Volume per atom and formation energy of crystals that contain boron

VASP was used to calculate volume per atom and formation energy at the rev-vdW-DF2 level for 17 crystals that contain boron, and the table reports the values obtained.

```
crystal             volume per atom (Å³)  formation energy (eV/atom)
Al2B2SbN3 (P-6m2)                   14.2                      1.9698
In2B2PN3 (P-6m2)                    16.2                      1.8148
Ga3B3As2N4 (P-6m2)                  16.1                      1.0191
InB3N4 (P-6m2)                      12.1                      0.7486
GaB3Sb2N2 (Pmm2)                    16.5                      0.5490
InB2As3 (Fmm2)                      21.2                      0.4724
GaBAs2 (Aem2)                       21.9                      0.3555
AlGaBSb3 (Cm)                       24.5                      0.2712
BSbN2 (Pmma)                        12.8                      0.2221
ScB2N3 (P-6m2)                      10.6                      0.1772
BSbN2 (Pmmn)                        11.7                      0.1181
AlB4Sb2N3 (Cm)                      14.7                      0.0408
InB5PN5 (P3m1)                       9.9                     -0.1775
InB5P2N4 (Cm)                       12.2                     -0.2171
ScBN2 (P-3m1)                        9.9                     -0.2449
B7SbN8 (Amm2)                       10.1                     -0.6970
ScAlBN3 (Cmcm)                       9.9                     -1.0847
```

Crystals with a higher formation energy mostly have a larger volume per atom as well. The tendency does not hold for Al2B2SbN3 compared with AlGaBSb3. Although the formation energy of Al2B2SbN3 is higher (1.9698 eV/atom against 0.2712 eV/atom), its volume per atom, 14.2 Å³, is smaller than the 24.5 Å³ of AlGaBSb3.